Table of formation energy, Debye temperature, Poisson's ratio and longitudinal speed of sound for crystals that contain sulfur

This table covers 14 crystals that contain sulfur. Listed are formation energy, Debye temperature, Poisson's ratio and longitudinal speed of sound, calculated at the PET-OMat-S level with UPET.

```json
[
  {"crystal": "Pb4Se5S3 (Cm)", "formation energy (eV/atom)": -0.01, "elastic Debye temperature (K)": 161.94, "Poisson's ratio": 0.29, "longitudinal speed of sound (km/s)": 2.738},
  {"crystal": "Hg4SeS3 (Pmm2)", "formation energy (eV/atom)": -0.14, "elastic Debye temperature (K)": 166.64, "Poisson's ratio": 0.34, "longitudinal speed of sound (km/s)": 3.091},
  {"crystal": "ZnAsS (Pnma)", "formation energy (eV/atom)": -0.30, "elastic Debye temperature (K)": 251.38, "Poisson's ratio": 0.30, "longitudinal speed of sound (km/s)": 3.999},
  {"crystal": "MnAlSbS (R3m)", "formation energy (eV/atom)": -0.31, "elastic Debye temperature (K)": 263.67, "Poisson's ratio": 0.31, "longitudinal speed of sound (km/s)": 4.468},
  {"crystal": "Zn2Hg3Se2S3 (Cm)", "formation energy (eV/atom)": -0.38, "elastic Debye temperature (K)": 200.70, "Poisson's ratio": 0.33, "longitudinal speed of sound (km/s)": 3.487},
  {"crystal": "CdAg2SiSe2S2 (C2)", "formation energy (eV/atom)": -0.41, "elastic Debye temperature (K)": 206.28, "Poisson's ratio": 0.36, "longitudinal speed of sound (km/s)": 3.817},
  {"crystal": "Zn5HgTe5S (Cm)", "formation energy (eV/atom)": -0.43, "elastic Debye temperature (K)": 203.03, "Poisson's ratio": 0.30, "longitudinal speed of sound (km/s)": 3.492},
  {"crystal": "BeCuS2 (P-4m2)", "formation energy (eV/atom)": -0.58, "elastic Debye temperature (K)": 386.56, "Poisson's ratio": 0.34, "longitudinal speed of sound (km/s)": 5.916},
  {"crystal": "ZrPdTe2S2 (P2/m)", "formation energy (eV/atom)": -0.60, "elastic Debye temperature (K)": 205.96, "Poisson's ratio": 0.27, "longitudinal speed of sound (km/s)": 3.187},
  {"crystal": "Al3CuAs2S2 (P-4m2)", "formation energy (eV/atom)": -0.62, "elastic Debye temperature (K)": 391.69, "Poisson's ratio": 0.28, "longitudinal speed of sound (km/s)": 5.874},
  {"crystal": "Al8SiCS2N4 (Amm2)", "formation energy (eV/atom)": -0.72, "elastic Debye temperature (K)": 683.63, "Poisson's ratio": 0.26, "longitudinal speed of sound (km/s)": 8.790},
  {"crystal": "Cr4AlS8 (F-43m)", "formation energy (eV/atom)": -0.76, "elastic Debye temperature (K)": 478.47, "Poisson's ratio": 0.22, "longitudinal speed of sound (km/s)": 6.126},
  {"crystal": "MgHgS2 (I-42d)", "formation energy (eV/atom)": -0.77, "elastic Debye temperature (K)": 220.84, "Poisson's ratio": 0.35, "longitudinal speed of sound (km/s)": 3.981},
  {"crystal": "Zn3SeS2 (I-4m2)", "formation energy (eV/atom)": -0.78, "elastic Debye temperature (K)": 319.22, "Poisson's ratio": 0.29, "longitudinal speed of sound (km/s)": 4.896}
]
```

The highest formation energy in the table belongs to Pb4Se5S3 at -0.01 eV/atom, the lowest to Zn3SeS2 at -0.78 eV/atom. The table shows a tendency for Debye temperature to be lower where formation energy is higher.

ZnAsS and Zn5HgTe5S run against this tendency. ZnAsS has the higher formation energy, -0.30 eV/atom against -0.43 eV/atom, yet its Debye temperature is higher: 251.38 K against 203.03 K. Cr4AlS8 (formation energy -0.76 eV/atom, Debye temperature 478.47 K) and MgHgS2 (formation energy -0.77 eV/atom, Debye temperature 220.84 K) match closely in formation energy but not in Debye temperature.